This table holds calculated values for 8 crystals of space group Im-3m. It gives their formation energy and volume per atom. r2SCAN in VASP 6.6.1 was used.

| crystal | formation energy (eV/atom) | volume per atom (Å³) |
|---|---|---|
| AgSe3 | 0.061 | 21.176 |
| Ca3Au8 | −0.536 | 22.420 |
| Ca3Cu8 | −0.084 | 16.770 |
| Al7Pd3 | −0.559 | 16.569 |
| In7Pt3 | −0.526 | 21.547 |
| Ca3Cd8 | −0.262 | 25.438 |
| Ca3Ag8 | −0.213 | 22.158 |
| Cd7Pt3 | −0.245 | 21.270 |

The volume per atom and the formation energy show no clear relation in this table. Compare In7Pt3 (volume per atom 21.547 Å³) with Cd7Pt3 (volume per atom 21.270 Å³). The volume per atom is nearly the same. The formation energy is not: −0.526 eV/atom against −0.245 eV/atom.

Consider Ca3Cu8 16.770 Å³, Ca3Ag8 22.158 Å³, Ca3Au8 22.420 Å³. One element goes down a group from each crystal to the next. The volume per atom rises every time. The volume per atom is largest for Ca3Cd8 (25.438 Å³) and smallest for Al7Pd3 (16.569 Å³).